## Computed density and lattice parameter a of selected crystals with the rock-salt structure

Using VASP with PBE+D4, the density and lattice parameter a of 12 crystals with the rock-salt structure were calculated, and they are listed in the following table. The mean atomic mass in the table is not a calculated result but follows directly from the formula.

```json
[
  {"crystal": "AlCl", "density (g/cm³)": 1.86, "a (Å)": 6.06, "mean atomic mass (u)": 31.2},
  {"crystal": "ZrC", "density (g/cm³)": 6.66, "a (Å)": 4.69, "mean atomic mass (u)": 51.6},
  {"crystal": "HfC", "density (g/cm³)": 12.80, "a (Å)": 4.62, "mean atomic mass (u)": 95.3},
  {"crystal": "TaN", "density (g/cm³)": 15.23, "a (Å)": 4.40, "mean atomic mass (u)": 97.5},
  {"crystal": "RbBr", "density (g/cm³)": 3.29, "a (Å)": 6.94, "mean atomic mass (u)": 82.7},
  {"crystal": "TiSn", "density (g/cm³)": 6.47, "a (Å)": 5.55, "mean atomic mass (u)": 83.3},
  {"crystal": "YAs", "density (g/cm³)": 5.14, "a (Å)": 5.96, "mean atomic mass (u)": 81.9},
  {"crystal": "TiC", "density (g/cm³)": 4.98, "a (Å)": 4.31, "mean atomic mass (u)": 29.9},
  {"crystal": "LiH", "density (g/cm³)": 0.85, "a (Å)": 3.95, "mean atomic mass (u)": 4.0},
  {"crystal": "MnO", "density (g/cm³)": 5.54, "a (Å)": 4.40, "mean atomic mass (u)": 35.5},
  {"crystal": "WC", "density (g/cm³)": 15.74, "a (Å)": 4.36, "mean atomic mass (u)": 97.9},
  {"crystal": "WGe", "density (g/cm³)": 12.71, "a (Å)": 5.12, "mean atomic mass (u)": 128.2}
]
```

Comparing the lattice parameter a with the mean atomic mass across the table reveals no clear pattern. Although MnO and WC are close in lattice parameter a (4.40 Å against 4.36 Å), their mean atomic masses are clearly apart: 35.5 u for MnO and 97.9 u for WC. Going down the group in the series TiC 4.31 Å, ZrC 4.69 Å, HfC 4.62 Å does not change the lattice parameter a in a consistent way.